# Calculated Drude plasma energy, minimum optical phonon frequency and bulk modulus for crystals that contain aluminium

The Drude plasma energy, minimum optical phonon frequency and bulk modulus of 8 crystals that contain aluminium were computed at the PBE level with VASP 6.6.1. The table below collects the results. Mean atomic masses were taken from the formulas and did not come from the calculations.

| crystal | Drude plasma energy (eV) | min. optical phonon at Γ (cm⁻¹) | bulk modulus (GPa) | mean atomic mass (u) |
|---|---|---|---|---|
| TiAl3 (I4/mmm) | 4.20 | 195.19 | 106.16 | 32.20 |
| AlCo2Cu (P4/mmm) | 4.26 | 194.03 | 172.60 | 52.10 |
| SrAl2Ga2 (P-3m1) | 4.66 | 95.74 | 42.44 | 56.21 |
| AlCo2Ir (P4/mmm) | 4.78 | 150.26 | 199.76 | 84.27 |
| AlCuWMo (F-43m) | 5.27 | 158.55 | 192.50 | 92.58 |
| Al5Co (P4/mmm) | 6.56 | 71.46 | 98.35 | 32.31 |
| MgAlAg2 (Heusler) | 7.46 | 89.43 | 80.79 | 66.76 |
| Al5Ni (P4/mmm) | 7.76 | 70.30 | 95.85 | 32.27 |

Al5Ni had the highest Drude plasma energy in the table (7.76 eV), and TiAl3 had the lowest Drude plasma energy (4.20 eV). As a tendency, the Drude plasma energy was lower for crystals with a higher minimum optical phonon frequency. AlCuWMo was an exception when compared with SrAl2Ga2. Its minimum optical phonon frequency was higher, 158.55 cm⁻¹ against 95.74 cm⁻¹, and yet its Drude plasma energy was higher, 5.27 eV against 4.66 eV.